This table collects calculated band gaps for 8 crystals of space group C2/m that contain nitrogen. The calculations used SCAN and were carried out in VASP 6.6.1. The calculations use geometries relaxed earlier with PBE. The mean atomic mass is not a calculated result but follows directly from the formula.

| crystal | band gap (eV) | mean atomic mass (u) |
|---|---|---|
| Ta4Nb2N3 | 0.00 | 105.74 |
| HfMo2N3 | 0.00 | 68.74 |
| Zr2Hf3N5 | 0.00 | 78.80 |
| HfW3Mo2N6 | 0.00 | 83.83 |
| Sc5AlN6 | 0.54 | 27.98 |
| Y6ScGaN8 | 0.79 | 47.51 |
| YSc6InN8 | 0.81 | 36.59 |
| YAl3N4 | 2.30 | 28.23 |

The 3 crystals that contain yttrium have a mean band gap of 1.30 eV, against 0.11 eV for the others. The mean atomic mass mostly decreases as the band gap increases, with some exceptions. Compare YSc6InN8 and Sc5AlN6: the band gap is 0.81 eV for YSc6InN8 and 0.54 eV for Sc5AlN6, so YSc6InN8 has the larger band gap. Its mean atomic mass is nevertheless higher, at 36.59 u against 27.98 u.